Below are calculated density of states near the Fermi level and work function for 16 films with (100) faces. The values come from vdW-DF-cx calculations run in SIESTA 5.4.2. Structure relaxation was done separately, with PBE, before these calculations.

| crystal | crystal structure | film | DOS within 0.2 eV of the Fermi level (states/eV per atom) | work function (eV) |
|---|---|---|---|---|
| Pd4S(100) | P-42_1c | 5.2 Å | 1.1 | 5.164 |
| Sr4PdPb(100) | Pmn2_1 | 10.7 Å | 0.6 | 1.346 |
| WMo(100) | Cmmm | 11.1 Å | 0.9 | 3.511 |
| InNi2Bi(100) | Pmn2_1 | 6.1 Å | 0.8 | 4.227 |
| LaIr2Si2(100) | I4/mmm | 6.2 Å | 0.6 | 3.938 |
| CrO2(100) | P4_2/mnm | 6.7 Å | 0.4 | 6.014 |
| TaNbTeC(100) | Imm2 | 9.6 Å | 0.5 | 4.169 |
| NiPd(100) | Pmmn | 8.1 Å | 1.8 | 4.480 |
| Al4RuMo(100) | Cmmm | 4.5 Å | 0.9 | 4.283 |
| YFe2B2(100) | I4/mmm | 5.4 Å | 0.7 | 3.871 |
| Al4CuIr(100) | I422 | 9.1 Å | 0.4 | 4.141 |
| In4CuAg(100) | I422 | 13.7 Å | 0.4 | 3.831 |
| CoAuSi2(100) | Pmn2_1 | 7.0 Å | 0.6 | 4.704 |
| TiSi(100) | Cmmm | 5.5 Å | 0.9 | 3.715 |
| Co2NiSi6(100) | Immm | 7.6 Å | 0.5 | 4.930 |
| VO2(100) | P4_2/mnm | 13.7 Å | 0.5 | 5.779 |

No systematic dependence of the density of states near the Fermi level on the work function is apparent.